**Computed defect formation energy, outward shift of the neighbours and maximum shift of a host atom of point defects in crystals that contain niobium**

Here we turn to 9 point defects in crystals that contain niobium. Their defect formation energy, outward shift of the neighbours and maximum shift of a host atom, as listed in the table, come from calculations with PBEsol performed in the unnamed plane-wave code.

```
crystal   crystal structure                                                                         defect  defect formation energy (eV)  mean outward shift of neighbours (Å)  max. shift of a host atom (Å)
Ta7Nb9                Pm-3m                                     Ta vacancy (site 3 of 3), cell of 31 atoms                          2.53                                 -0.16                           0.16
Nb10Si6C              P-31m                                                   Si vacancy, cell of 33 atoms                          3.71                                 -0.02                           0.10
Nb2Al3Ni           P6_3/mmc                                            Al-on-Ni antisite, cell of 36 atoms                          1.04                                  0.12                           0.13
Ta5NbN6                  Pm                              Nb-on-Ta antisite (site 5 of 5), cell of 24 atoms                          0.03                                  0.01                           0.01
NbVC2                 P-6m2                                                   Nb vacancy, cell of 35 atoms                          4.10                                  0.13                           0.26
NbS2                      –                                      Nb-on-S antisite, sheet, cell of 36 atoms                          5.94                                  0.07                           0.19
TaNb3PN3                 Pm                                P-on-N antisite (site 1 of 3), cell of 32 atoms                          1.17                                  0.11                           0.13
TiNbGe4                F222                                                   Nb vacancy, cell of 35 atoms                          2.70                                 -0.07                           0.17
TaNbAl6                Cmmm  Nb-on-Ta antisite, −0.75% biaxial strain in the (010) plane, cell of 32 atoms                         -0.44                                  0.00                           0.00
```

- At the upper end of the maximum shift of a host atom values stands the Nb vacancy in NbVC2 with 0.26 Å. The lower end is held by the Nb-on-Ta antisite in TaNbAl6, with 0.00 Å.
- Where the defect formation energy is higher, the maximum shift of a host atom is usually larger too.
- The tendency is not without exceptions. Thus the Si vacancy in Nb10Si6C has a higher defect formation energy than the Ta vacancy in Ta7Nb9 (3.71 eV against 2.53 eV), yet its maximum shift of a host atom is smaller: 0.10 Å compared with 0.16 Å.
- The 4 crystals that contain tantalum have a mean maximum shift of a host atom of 0.07 Å, compared with 0.17 Å for the rest.

Here the defects carry no charge, and the energies assume that atoms are exchanged with the pure elements.